The effective electron mass, band gap and effective hole mass given below were computed for 7 crystals that contain arsenic at the TPSS level, with VASP 6.6.1 used for all runs. All structures were relaxed with r2SCAN before these calculations were carried out.

```
crystal	structure	electron mass (mₑ)	band gap (eV)	hole mass (mₑ)
Ag3AsS3	R3c	0.4	1.132	0.6
Al5Ga3Sb7As	P1	0.1	0.435	0.1
Al5Ga3As8	Cm	0.1	1.208	0.2
Al5Ga3Sb3As5	Cm	0.1	0.416	0.1
Al2AsP	Ima2	0.3	1.341	0.3
Al5Ga3Sb2As6	Cm	0.1	0.822	0.2
Al2AsP	F-43m	0.3	1.492	0.3
```

On the whole, effective hole mass increases along with band gap: where the band gap is larger, the effective hole mass is usually larger too. An exception is found for Al2AsP (Ima2) and Ag3AsS3: Al2AsP (Ima2) has the larger band gap of the two (1.341 eV against 1.132 eV), yet its effective hole mass is smaller (0.3 mₑ against 0.6 mₑ).